Crystals of space group Cm that contain carbon: volume per atom and shear modulus

For 10 crystals of space group Cm that contain carbon, the volume per atom and shear modulus were calculated in UPET with PET-MAD-S 1.6. The results are tabulated here.

| crystal | volume per atom (Å³) | shear modulus (GPa) |
|---|---|---|
| Si3Ge4SnPbC | 21.583 | 37 |
| Si2Ge3Sn2C | 21.482 | 38 |
| Li4GeCS6 | 19.955 | 11 |
| Si5Ge4SnC2 | 18.096 | 63 |
| Si4GeC | 16.696 | 72 |
| Si8GeC3 | 15.945 | 57 |
| Ta5NbC3 | 13.870 | 111 |
| SrTaNb2C6 | 12.550 | 42 |
| Zr5HfC3N3 | 12.472 | 139 |
| Ta4NbMoC6 | 11.025 | 138 |

A larger volume per atom mostly goes with a lower shear modulus in this table. Si4GeC has a larger volume per atom than SrTaNb2C6 (16.696 Å³ against 12.550 Å³). Its shear modulus is nevertheless higher: 72 GPa against 42 GPa. Mean volume per atom: 18.959 Å³ for the 6 crystals that contain germanium, 12.479 Å³ for the rest. Range of the volume per atom: from 11.025 Å³ for Ta4NbMoC6 to 21.583 Å³ for Si3Ge4SnPbC. The volume per atom of SrTaNb2C6 and of Zr5HfC3N3 is almost equal, 12.550 Å³ against 12.472 Å³. The shear modulus is not: 42 GPa against 139 GPa.